**Sheets that contain germanium and their energy above the bulk and band gap**

For each of 8 sheets that contain germanium, the energy above the bulk and band gap were calculated using rev-vdW-DF2 as implemented in CP2K 2026.2, and the results are collected in the following table.

| crystal | form | energy above the bulk (J/m²) | band gap (eV) |
|---|---|---|---|
| ScGeBiTe4 | 2 layers | 0.515 | 0.00 |
| GeBi2Te4 | 2 layers | 0.446 | 0.00 |
| GeSb2Te3Se | 2 layers | 0.570 | 0.00 |
| GeSb2Se4 | 2 layers | 0.464 | 0.00 |
| GeSn2Se6 | 2 layers | 0.330 | 0.31 |
| GeBiSbS4 | 2 layers | 0.374 | 0.55 |
| GeSnS4 | single layer | 0.356 | 1.12 |
| GeS | single layer | 0.583 | 1.70 |

The band gap and the energy above the bulk do not appear to be correlated in any obvious way for these crystals.